## A table of mean nearest-neighbour distance and work function for single layers

We start with a table of 17 single layers. Its columns show the mean nearest-neighbour distance and work function, each calculated with SIESTA at the PBE level.

| crystal | mean nearest-neighbour distance (Å) | work function (eV) |
|---|---|---|
| GaSb | 2.8071 | 4.43 |
| HfTeS | 2.6723 | 4.51 |
| MnFeF4 | 2.1210 | 4.86 |
| Ta2ZnSe5 | 2.5169 | 4.97 |
| NbTe2 | 2.8414 | 4.98 |
| ZrTiTe2Se2 | 2.6992 | 5.02 |
| VAlSe4 | 2.5260 | 5.48 |
| CuI2 | 2.8070 | 5.52 |
| Nb3SnS8 | 2.5064 | 5.53 |
| MnFeCl4 | 2.5102 | 5.54 |
| Ta2Se3S | 2.5463 | 5.58 |
| Nb2CrS6 | 2.4065 | 5.65 |
| Hf3SnSe8 | 2.7075 | 5.79 |
| Ta2SeS3 | 2.5034 | 5.80 |
| NbCrS4 | 2.4078 | 5.84 |
| ZrSnSe3S | 2.6408 | 5.85 |
| Zr2HfSn3Se12 | 2.7237 | 5.94 |

Knowing the work function of a crystal in this table tells us little about its mean nearest-neighbour distance. Splitting the table in two is useful here: the 3 crystals that contain tellurium average 4.84 eV in work function, and the others average 5.48 eV.